**Summary of density and volume per atom in crystals of three elements**

MACE-MPA-0 calculations in MACE give the density and volume per atom shown below for 11 crystals of three elements. The column of mean atomic mass needs no calculation, since the formula fixes it.

```
crystal    structure  density (g/cm³)  volume per atom (Å³)  mean atomic mass (u)
ZnIn2O4       spinel             6.44                13.217                  51.3
Ti3InN         Pm-3m             6.06                14.931                  54.5
ZnSO4           Pnma             3.69                12.120                  26.9
Mg3SeS2         Immm             3.19                18.745                  36.0
AlIn2As3        Imm2             4.87                27.370                  80.2
KCu4Se3       P4/mmm             5.40                20.374                  66.3
Pd4Se3O        I-42m             7.39                19.058                  84.8
Ta3Ni2Si       Fd-3m            13.09                14.554                 114.7
Pt5SiSb       P4/mmm            16.27                16.407                 160.7
Mg5CdO6         Cmmm             4.36                10.477                  27.5
In3Cu2Ag5         Pm             8.71                19.278                 101.1
```

Broadly, a crystal with a higher mean atomic mass also has a higher density. Compared with ZnIn2O4, AlIn2As3 has a higher mean atomic mass (80.2 u, 51.3 u) and still a lower density (4.87 g/cm³, 6.44 g/cm³). Although the atoms of AlIn2As3 are heavier, AlIn2As3 is the less dense of the two. Its volume per atom, 27.370 Å³, exceeds that of ZnIn2O4, 13.217 Å³, and this accounts for the difference. With 16.27 g/cm³, Pt5SiSb tops the table in density. At the bottom is Mg3SeS2, with 3.19 g/cm³.